Density of states near the Fermi level and basal-plane phonon-limited resistivity at 300 K of crystals of space group P6/mmm

Using ABINIT with PBEsol, we computed the density of states near the Fermi level and basal-plane phonon-limited resistivity at 300 K of 9 crystals of space group P6/mmm. The table gives the values.

```
crystal  DOS within 0.2 eV of the Fermi level (states/eV per atom)  basal-plane phonon-limited resistivity at 300 K (μΩ cm)
Ti                                                            0.97                                                     52.3
BaAu2                                                         0.33                                                     15.0
YB2                                                           0.32                                                     12.0
CsAu2                                                         0.21                                                     10.1
LuB2                                                          0.29                                                      8.9
ScB2                                                          0.31                                                      7.6
ZrB2                                                          0.10                                                      4.8
HfB2                                                          0.10                                                      4.7
AlB2                                                          0.12                                                      4.1
```

The basal-plane phonon-limited resistivity at 300 K ranged from 4.1 μΩ cm for AlB2 to 52.3 μΩ cm for Ti. Crystals with a higher basal-plane phonon-limited resistivity at 300 K mostly had a higher density of states near the Fermi level as well, though not in every case.

CsAu2 and ScB2 went against the tendency. The basal-plane phonon-limited resistivity at 300 K was higher for CsAu2 (10.1 μΩ cm) than for ScB2 (7.6 μΩ cm), while the density of states near the Fermi level of CsAu2 (0.21 states/eV per atom) was lower than that of ScB2 (0.31 states/eV per atom). We split the table into the 6 crystals that contain boron and the rest. Their mean basal-plane phonon-limited resistivities at 300 K were 7.0 μΩ cm and 25.8 μΩ cm.